The table lists elastic constant C44, density and minimum direct gap for 7 crystals of space group R3m, calculated with PBE in GPAW.

| crystal | C44 (GPa) | density (g/cm³) | minimum direct gap (eV) |
|---|---|---|---|
| Si3Ge | 53.20 | 3.06 | 1.0 |
| Si6GeSn | 47.21 | 3.31 | 0.3 |
| GeS | 36.44 | 4.17 | 0.5 |
| GeSe | 28.60 | 5.36 | 0.5 |
| MgHgTeSe | 10.74 | 5.55 | 0.3 |
| ZnHgSeS | 18.11 | 6.24 | 0.2 |
| ScTaPd2Sn2 | 49.44 | 8.96 | 1.1 |

The highest elastic constant C44 in the table belongs to Si3Ge, at 53.20 GPa. At the other end is MgHgTeSe, with 10.74 GPa. Crystals with a higher elastic constant C44 mostly have a larger minimum direct gap as well. Si6GeSn and GeSe go against this. The elastic constant C44 is 47.21 GPa for Si6GeSn and 28.60 GPa for GeSe, while the minimum direct gap is 0.3 eV for Si6GeSn and 0.5 eV for GeSe, so Si6GeSn has the smaller minimum direct gap despite its higher elastic constant C44. For the 3 crystals that contain selenium, the mean elastic constant C44 is 19.15 GPa. For all other crystals it is 46.57 GPa.